### Calculated minimum direct gaps for crystals that contain tin

Entries: 12 crystals that contain tin. Columns: minimum direct gaps, as calculated with LDA in VASP. Relaxation was done separately, with PBEsol, ahead of these calculations. The mean atomic mass follows directly from the formula and is not a calculated value.

\begin{tabular}{lrrr}
\hline
crystal & structure & mean atomic mass (u) & minimum direct gap (eV) \\
\hline
GeSnTeS & R3m & 87.75 & 0.196 \\
GeSn6C5 & R3 & 70.41 & 0.193 \\
Na4SnS4 & P-42\_1c & 37.66 & 1.939 \\
Cs2GeSnBr6 & P4/m & 93.66 & 0.216 \\
Ge3Sn3N8 & R3 & 49.01 & 0.731 \\
Sn3CO8 & C2 & 41.34 & 1.739 \\
SnPb3Te2Se2 & R3m & 144.18 & 0.170 \\
Li2SnO3 & Cmc2\_1 & 30.10 & 2.057 \\
TiSnPb2O6 & Pmm2 & 67.70 & 2.168 \\
Ti2SnO6 & C2 & 34.49 & 3.582 \\
Ti2GeSnO8 & Immm & 34.59 & 1.458 \\
Ge2SnTe2Se & P1 & 99.69 & 0.338 \\
\hline
\end{tabular}

Crystals with a larger minimum direct gap mostly have a lower mean atomic mass. Not every pair follows this. For TiSnPb2O6 the minimum direct gap is 2.168 eV, for Ti2GeSnO8 it is 1.458 eV, yet the mean atomic mass of TiSnPb2O6, at 67.70 u, is higher than the 34.59 u of Ti2GeSnO8. GeSn6C5 and Ge2SnTe2Se give one more exception. Although the minimum direct gap of Ge2SnTe2Se is larger (0.338 eV compared with 0.193 eV), the mean atomic mass of Ge2SnTe2Se is higher: 99.69 u compared with 70.41 u for GeSn6C5. The minimum direct gap spans 0.170 eV (SnPb3Te2Se2) to 3.582 eV (Ti2SnO6).